# Table of refractive index and bulk modulus for crystals of space group C2

Calculations with PBEsol, run in VASP, provide the refractive index and bulk modulus of the 13 crystals of space group C2 below.

<table>
<tr><th>crystal</th><th>long-wavelength refractive index</th><th>bulk modulus (GPa)</th></tr>
<tr><td>TiSi2GeO8</td><td>1.63</td><td>9</td></tr>
<tr><td>TiGe2O6</td><td>1.81</td><td>20</td></tr>
<tr><td>BaSrC4S4N4</td><td>1.87</td><td>22</td></tr>
<tr><td>Na5LiBr2Cl4</td><td>1.66</td><td>25</td></tr>
<tr><td>Ge2SnO6</td><td>1.84</td><td>28</td></tr>
<tr><td>AlB2BiO6</td><td>1.75</td><td>30</td></tr>
<tr><td>B3SbO6</td><td>1.86</td><td>51</td></tr>
<tr><td>Al2BBiO6</td><td>1.94</td><td>92</td></tr>
<tr><td>Cu2B2SeS3</td><td>2.99</td><td>121</td></tr>
<tr><td>Li4ZrTiO6</td><td>2.17</td><td>122</td></tr>
<tr><td>YInSi2O7</td><td>1.84</td><td>147</td></tr>
<tr><td>LuScSi2O7</td><td>1.86</td><td>160</td></tr>
<tr><td>ZrSi3Ge2N8</td><td>2.45</td><td>187</td></tr>
</table>

- The refractive index and the bulk modulus mostly rise together: a higher refractive index usually comes with a higher bulk modulus.
- One exception involves BaSrC4S4N4 and YInSi2O7. The refractive index of BaSrC4S4N4 (1.87) exceeds that of YInSi2O7 (1.84), while its bulk modulus (22 GPa) is lower than that of YInSi2O7 (147 GPa).
- The 9 crystals that contain oxygen have a mean refractive index of 1.86, the others a mean of 2.24.
- Cu2B2SeS3 shows the highest refractive index in the table, at 2.99, while TiSi2GeO8 shows the lowest refractive index, at 1.63.